Using VASP 6.6.1 with r2SCAN+rVV10, I obtained the density and band gap of 14 crystals of three elements, listed in the table below.

| crystal | density (g/cm³) | band gap (eV) |
|---|---|---|
| ScAlH6 (Fm-3m) | 1.4 | 2.73 |
| Al2SbP3 (P-3m1) | 4.2 | 0.00 |
| NaScTe2 (P4/mmm) | 5.0 | 0.00 |
| SrHfBr6 (Fm-3m) | 3.5 | 3.33 |
| BaTeH6 (Fm-3m) | 2.4 | 1.56 |
| ZrSnI6 (R-3) | 5.1 | 1.20 |
| BAsI6 (Fm-3m) | 4.4 | 0.00 |
| In3SbAs4 (I-42m) | 5.3 | 0.00 |
| BaTeH6 (R-3) | 4.0 | 0.32 |
| ScAlH6 (R-3) | 2.2 | 1.60 |
| BAsI6 (R-3m) | 3.9 | 0.66 |
| Be2TeSe4 (I4/mmm) | 4.7 | 0.00 |
| ZrSnI6 (Fm-3m) | 3.8 | 1.83 |
| NaNbI6 (R-3) | 4.9 | 0.73 |

As a rule, though with some exceptions, I find a lower density for crystals whose band gap is larger. For ZrSnI6 (R-3) and Al2SbP3, the trend is reversed: ZrSnI6 (R-3) has the larger band gap of the two (1.20 eV and 0.00 eV), but the density of ZrSnI6 (R-3) (5.1 g/cm³) is higher than that of Al2SbP3 (4.2 g/cm³).